In this example, VASP and mBJ were used to calculate the effective electron mass, effective hole mass and minimum direct gap for 9 crystals of four elements, and the results are collected in the table below. The structures used here were relaxed beforehand with a different method, r2SCAN. The column with the mean atomic mass is worked out from the formula and is not an output of the calculations.

| crystal | mean atomic mass (u) | electron mass (mₑ) | hole mass (mₑ) | minimum direct gap (eV) |
|---|---|---|---|---|
| Mg4SiGeO8 (P3m1) | 23.28 | 0.524 | 4.45 | 6.387 |
| Mg2Zn2CdO5 (R3m) | 37.18 | 0.521 | 1.33 | 1.980 |
| BaHfAl2O6 (P4/mmm) | 46.58 | 0.687 | 2.45 | 3.881 |
| YInCd2O5 (P6_3/mmc) | 56.50 | 0.413 | 1.89 | 2.695 |
| BeCdSeS (Pmm2) | 58.11 | 0.270 | 0.53 | 2.659 |
| Cs2LiInCl6 (R-3m) | 60.03 | 1.171 | 2.22 | 4.785 |
| NaLiY2Te4 (Cm) | 89.77 | 0.481 | 0.38 | 1.476 |
| AlGaInSb3 (P3m1) | 96.13 | 0.060 | 0.13 | 0.485 |
| Mg2ZnCd2Te5 (R3m) | 97.68 | 0.185 | 0.42 | 2.091 |

Among these crystals, Mg4SiGeO8 has the largest effective hole mass (4.45 mₑ). The smallest value, 0.13 mₑ, is found for AlGaInSb3. As a general pattern, the effective hole mass tends to be larger where the minimum direct gap is larger. Some crystals may not follow it.

Exceptions do occur, such as BeCdSeS compared with Mg2Zn2CdO5. With 2.659 eV against 1.980 eV, BeCdSeS has the larger minimum direct gap, but its effective hole mass (0.53 mₑ) is smaller than that of Mg2Zn2CdO5 (1.33 mₑ). On average, the effective hole mass is 2.53 mₑ for the 4 crystals that contain oxygen and 0.74 mₑ for the remaining ones.